We calculate the density of states near the Fermi level and maximum atomic spin moment of 6 films that contain gold. We use PBE and run the calculations in FLEUR MaX-R8.1. The table below shows the results. PBEsol provides the relaxed structures. The calculations here start from them.

```
crystal       crystal structure                     film  DOS within 0.2 eV of the Fermi level (states/eV per atom)  max. spin moment of an atom (μB)
MnAu2(001)               I4/mmm                   17.4 Å                                                      0.438                             3.971
BaMnAu2(110)             P4/mmm                    9.7 Å                                                      0.675                             4.082
TiAu2(100)               I4/mmm                    8.5 Å                                                      0.840                             0.945
Fe2Au3(111)                   –  12 Å, Fe at the surface                                                      1.019                             3.026
Ni3Au2(111)                   –  10 Å, Au at the surface                                                      1.189                             0.718
Ni2Au3(111)                   –  12 Å, Ni at the surface                                                      1.429                             0.694
```

The density of states near the Fermi level and the maximum atomic spin moment tend to move in opposite directions. A higher density of states near the Fermi level usually goes with a smaller maximum atomic spin moment. An exception is BaMnAu2(110) against MnAu2(001): BaMnAu2(110) has the higher density of states near the Fermi level of the two (0.675 states/eV per atom against 0.438 states/eV per atom), yet its maximum atomic spin moment of 4.082 μB is larger than that of MnAu2(001) (3.971 μB). Ni2Au3(111) shows the smallest maximum atomic spin moment, 0.694 μB. BaMnAu2(110) shows the largest, 4.082 μB.